Crystals of space group I-4m2: mean nearest-neighbour distance and Debye temperature

The table below gives mean nearest-neighbour distance and Debye temperature for 8 crystals of space group I-4m2, all calculated with SevenNet-l3i5 using SevenNet 0.13.0.

| crystal | mean nearest-neighbour distance (Å) | elastic Debye temperature (K) |
|---|---|---|
| ZnCd2Se3 | 2.5959 | 193.3 |
| ZnCd2S3 | 2.4738 | 233.5 |
| HfNbO4 | 2.0650 | 292.1 |
| ZrHf2TaN4 | 2.2394 | 418.2 |
| ZrHf2TiN4 | 2.2303 | 521.8 |
| Al3P2N | 2.1563 | 531.9 |
| ZrHfSiGeO8 | 1.7763 | 562.0 |
| HfSi2SnO8 | 1.7224 | 578.9 |

Mean nearest-neighbour distance ranges from 1.7224 Å for HfSi2SnO8 up to 2.5959 Å for ZnCd2Se3. I see a general tendency for a larger mean nearest-neighbour distance to go with a lower Debye temperature. One case against the trend: for ZrHf2TiN4 the mean nearest-neighbour distance is 2.2303 Å and the Debye temperature is 521.8 K, for HfNbO4 the mean nearest-neighbour distance is 2.0650 Å and the Debye temperature is 292.1 K. The larger mean nearest-neighbour distance here comes with the higher Debye temperature. Not every crystal here is known to be makeable. Calculations like these don't answer that question, and some of the crystals exist only on paper.